**Table: formation energy, mean nearest-neighbour distance and band gap of crystals that contain zinc**

I've put the formation energy, mean nearest-neighbour distance and band gap of 12 crystals that contain zinc into the table below. The figures come from PBE calculations run in ABINIT.

| crystal | formation energy (eV/atom) | mean nearest-neighbour distance (Å) | band gap (eV) |
|---|---|---|---|
| ZnHgBiI (P3m1) | −0.1270 | 2.8252 | 0.0 |
| TiZnAg2 (Heusler) | −0.0083 | 2.7824 | 0.0 |
| Zn2AgAu (Heusler) | −0.1520 | 2.7551 | 0.0 |
| TiZnPt2 (Heusler) | −0.7371 | 2.7104 | 0.0 |
| ZnPtSn2 (P-3m1) | −0.3276 | 2.6996 | 0.0 |
| Zn2CuAu (Heusler) | −0.1430 | 2.6734 | 0.0 |
| TiZnRh2 (Heusler) | −0.7661 | 2.6416 | 0.0 |
| ZnHgBiCl (P3m1) | −0.2081 | 2.6288 | 0.0 |
| Mg2ZnS3 (Immm) | −1.1207 | 2.5761 | 1.4 |
| ZnIn2Se4 (I-42m) | −0.5996 | 2.5390 | 0.8 |
| BaZn2B2 (I4/mmm) | 0.3783 | 2.4280 | 0.0 |
| ZnSnO3 (R-3) | −1.4497 | 2.0536 | 1.3 |

The table suggests that the formation energy tends to be lower in crystals whose band gap is larger, at least as a rule. Take ZnIn2Se4 and TiZnRh2, which do not fit: the band gap of ZnIn2Se4 is larger (0.8 eV, against 0.0 eV for TiZnRh2), whilst its formation energy is higher (−0.5996 eV/atom, against −0.7661 eV/atom). Of all the crystals here, BaZn2B2 has the highest formation energy (0.3783 eV/atom) and ZnSnO3 the lowest (−1.4497 eV/atom). With PBE, calculated band gaps usually fall short of the measured ones.